### Data set of density and mean nearest-neighbour distance for crystals that contain carbon

For 9 crystals that contain carbon, the table reports the density and mean nearest-neighbour distance. These are calculated values: UPET 0.3.1 was used with PET-OMat-S throughout. Please keep in mind that the mean atomic mass follows from the formula alone and did not come out of the calculations.

```
crystal               density (g/cm³)  mean nearest-neighbour distance (Å)  mean atomic mass (u)
SiC (Pmma)                        3.1                               1.8464                    20
CoSiC (half-Heusler)              5.2                               2.1705                    33
ZrCr2CN2 (I4mm)                   6.3                               2.0284                    39
Ti2Nb2CN3 (I4/mmm)                6.6                               2.1589                    42
TaNbSi2C4 (P-42m)                 6.3                               1.9673                    47
Zr5CN4 (C2/m)                     7.1                               2.2898                    52
Nb4C3N (P-6m2)                    7.5                               2.2724                    53
Ti2InC (P6_3/mmc)                 6.1                               2.3565                    56
Si3GePb4C8 (I-4m2)                7.8                               2.0253                    68
```

Of all crystals in the table, Si3GePb4C8 has the highest density (7.8 g/cm³) and SiC the lowest (3.1 g/cm³). Crystals with a higher mean atomic mass mostly have a higher density as well, though not in every case. Not every pair follows the trend. Ti2InC, whose mean atomic mass is higher than that of Ti2Nb2CN3 (56 u versus 42 u), has a density of 6.1 g/cm³, which is lower than the 6.6 g/cm³ found for Ti2Nb2CN3. The lower density of Ti2InC comes from the space its atoms take up. The volume per atom is 15.213 Å³, against 10.541 Å³ for Ti2Nb2CN3, which more than offsets the heavier atoms.